**Computed band gaps of crystals of space group Cm that contain arsenic**

The following table collects the calculated band gaps of 8 crystals of space group Cm that contain arsenic. The calculations were carried out in VASP 6.6.1 at the PBEsol level. The geometries on which these values rest were obtained by relaxation with PBE. The mean atomic mass is determined by the formula alone and requires no calculation.

```
crystal       mean atomic mass (u)  band gap (eV)
K4Na2Al2AsP3                  35.3           1.28
AlGa3As2P2                    56.0           0.96
Al5In2As6P                    60.4           0.94
AlGa2As3                      65.2           0.45
Ca4LiGaAs4                    53.7           0.19
Ga5Sb2As3                     81.7           0.00
Al3Ga3Bi2As4                  84.0           0.00
Ga3SbAsPN2                    58.1           0.00
```

Averaged over the 5 crystals that contain aluminium, the band gap is 0.73 eV, compared with 0.06 eV for the others. Crystals with a higher mean atomic mass tend to have a smaller band gap. The tendency does not hold for Al5In2As6P and Ca4LiGaAs4. With a mean atomic mass of 60.4 u, Al5In2As6P exceeds Ca4LiGaAs4 (53.7 u), but the band gap of Al5In2As6P, 0.94 eV, is larger than that of Ca4LiGaAs4, 0.19 eV.